For 13 crystals that contain platinum, UPET calculations at the PET-MAD-S 1.6 level give the Debye temperature, shear modulus and maximum zone-centre phonon frequency without LO shift shown below. The column of mean atomic mass follows directly from each formula.

| crystal | structure | elastic Debye temperature (K) | shear modulus (GPa) | max. phonon at Γ, no LO shift (cm⁻¹) | mean atomic mass (u) |
|---|---|---|---|---|---|
| PtPb4 | Ccce | 115.7 | 13 | 107 | 204.8 |
| In2Pt | antifluorite | 172.2 | 22 | 132 | 141.6 |
| Au3Pt | Cu3Au type | 170.5 | 32 | 146 | 196.5 |
| La3Pt3Sb4 | I-43d | 202.1 | 31 | 146 | 148.9 |
| PtSnTe4 | Imma | 154.8 | 16 | 171 | 137.4 |
| YPt3 | Cu3Au type | 265.6 | 69 | 188 | 168.5 |
| Pt7Sn | Fm-3m | 209.7 | 47 | 190 | 185.5 |
| InPt7 | Fm-3m | 207.8 | 47 | 194 | 185.0 |
| PtRhIr2 | P4mm | 369.4 | 145 | 212 | 170.6 |
| AlCuPt2 | I-4m2 | 254.1 | 47 | 239 | 120.2 |
| PtSbAs | P2_13 | 298.3 | 64 | 240 | 130.6 |
| Ti2Pt2SiGe | R3m | 348.3 | 69 | 329 | 97.8 |
| TiPt3Si4 | Pm | 334.2 | 63 | 395 | 93.2 |

By and large, the crystals with the higher shear modulus are also those with the higher Debye temperature. Compare YPt3 with TiPt3Si4. With 69 GPa, YPt3 has the higher shear modulus (against 63 GPa), yet its Debye temperature of 265.6 K is lower than the 334.2 K of TiPt3Si4. Debye temperature ranges from 115.7 K for PtPb4 to 369.4 K for PtRhIr2.